**Density, formation energy and mean nearest-neighbour distance for a set of crystals of space group P3m1**

This table gives the density, formation energy and mean nearest-neighbour distance of 8 crystals of space group P3m1. The figures were calculated, using PET-MAD-S 1.6 within UPET.

| crystal | density (g/cm³) | formation energy (eV/atom) | mean nearest-neighbour distance (Å) |
|---|---|---|---|
| SiPb7 | 8.0 | 0.28 | 2.877 |
| ZnPbTeSe | 5.9 | -0.50 | 2.659 |
| Ga2B3SbN6 | 5.6 | -0.25 | 1.703 |
| GaInBAs3 | 5.4 | -0.05 | 2.302 |
| Ga2InAs2P | 5.1 | -0.40 | 2.442 |
| ZnBeSe2 | 4.8 | -0.86 | 2.292 |
| AlBN2 | 3.3 | -1.11 | 1.643 |
| Si3C | 2.7 | 0.28 | 2.018 |

The mean nearest-neighbour distance ranges from 1.643 Å for AlBN2 up to 2.877 Å for SiPb7. As a general trend, a crystal with a larger mean nearest-neighbour distance tends to have a higher density too. The trend does not hold for Ga2InAs2P and Ga2B3SbN6. Although the mean nearest-neighbour distance of Ga2InAs2P is larger (2.442 Å against 1.703 Å), its density of 5.1 g/cm³ is lower than the 5.6 g/cm³ of Ga2B3SbN6.